## Computed transverse speed of sound, elastic constant C33, mean nearest-neighbour distance and formation energy of crystals that contain thorium

The table below lists the transverse speed of sound, elastic constant C33, mean nearest-neighbour distance and formation energy of 9 crystals that contain thorium. All values were calculated with PBEsol in the unnamed code.

```
crystal            transverse speed of sound (km/s)  C33 (GPa)  mean nearest-neighbour distance (Å)  formation energy (eV/atom)
ThAl4C4 (I4/m)                                 4.26     384.01                               2.0595                       -0.23
ThGa2C (R-3m)                                  2.14     114.13                               2.0998                        0.13
Th2GaH4 (I4/mcm)                               2.57     206.93                               2.1954                       -0.59
ThIn4C4 (I4/m)                                 2.53     298.09                               2.2701                        0.72
ThAl8Ni4 (I4/mmm)                              3.81     256.34                               2.5862                       -0.56
ThAl8Cu4 (I4/mmm)                              3.08     178.05                               2.6327                       -0.29
ThSbSe (P4/nmm)                                2.08     155.09                               2.9950                       -1.30
Th5Sn3 (P6_3/mcm)                              1.87     130.04                               3.1853                       -0.51
Th3Pb2 (P4/mbm)                                1.78     108.77                               3.1865                       -0.31
```

The highest transverse speed of sound in the table belongs to ThAl4C4 (4.26 km/s). The lowest transverse speed of sound belongs to Th3Pb2 (1.78 km/s). The elastic constant C33 and the transverse speed of sound tend to go together here. Where the elastic constant C33 is higher, the transverse speed of sound is mostly higher as well. ThIn4C4 and ThAl8Cu4 show an exception. The elastic constant C33 is higher for ThIn4C4 (298.09 GPa, against 178.05 GPa for ThAl8Cu4), yet the transverse speed of sound of ThIn4C4 is lower: 2.53 km/s against 3.08 km/s. Averaged over the 3 crystals that contain aluminium, the transverse speed of sound is 3.72 km/s, compared with 2.16 km/s for the rest.